All electron affinity, ionisation energy and band gap values in the following table come from LAK calculations in VASP. The table covers 6 films with (100) faces. The crystal structures come from an earlier relaxation with PBE.

| crystal | crystal structure | film | electron affinity (eV) | ionisation energy (eV) | band gap (eV) |
|---|---|---|---|---|---|
| Zn3Cd2TeSe4(100) | Imm2 | 4.2 Å | 3.45 | 5.81 | 2.36 |
| Ga2In3As5(100) | I-4m2 | 8.5 Å | 3.91 | 5.16 | 1.26 |
| AlB2N3(100) | Imm2 | 4.1 Å | 3.93 | 5.72 | 1.80 |
| Cd4HgS5(100) | I-4m2 | 6.3 Å | 4.25 | 6.11 | 1.85 |
| SiO2(100) | Pna2_1 | 10.3 Å | 4.62 | 7.27 | 2.65 |
| NbVO5(100) | Pmn2_1 | 5.6 Å | 5.05 | 7.72 | 2.67 |

I see a tendency for ionisation energy and band gap to go up together, with some exceptions. There are exceptions, such as Cd4HgS5(100) and Zn3Cd2TeSe4(100): Cd4HgS5(100) has the higher ionisation energy (6.11 eV against 5.81 eV), yet its band gap is smaller (1.85 eV against 2.36 eV). The highest ionisation energy in the table belongs to NbVO5(100) (7.72 eV), the lowest to Ga2In3As5(100) (5.16 eV).